**Computed mean nearest-neighbour distance and shear modulus, crystals that contain palladium**

This table gives calculated mean nearest-neighbour distance and shear modulus of 9 crystals that contain palladium. The calculations were done with MACE-MPA-0 in MACE.

| crystal | structure | mean nearest-neighbour distance (Å) | shear modulus (GPa) |
|---|---|---|---|
| CoPdGe2 | P2_1 | 2.4094 | 36 |
| V6PdPt | Pm-3 | 2.4694 | 75 |
| Co6NiPd | Pmm2 | 2.4706 | 87 |
| Fe2Co6Ni6PdPt | I4mm | 2.5143 | 95 |
| Fe3Pd2 | R-3m | 2.6224 | 49 |
| Ni7Cu4PdSn4 | Pmmm | 2.6256 | 59 |
| Co4PdPt2Rh | P2/m | 2.6386 | 103 |
| AuPd3SnBi | P3m1 | 2.8061 | 10 |
| Sc2Al3Pd3 | P-4m2 | 2.8097 | 37 |

Mean nearest-neighbour distance and shear modulus do not appear to be linked in any clear way here. Ni7Cu4PdSn4 and Co4PdPt2Rh have nearly the same mean nearest-neighbour distance (2.6256 Å and 2.6386 Å) but clearly different shear moduli (59 GPa and 103 GPa). Splitting the table by whether the crystals contain platinum gives a mean shear modulus of 91 GPa for those 3 and 46 GPa for the others.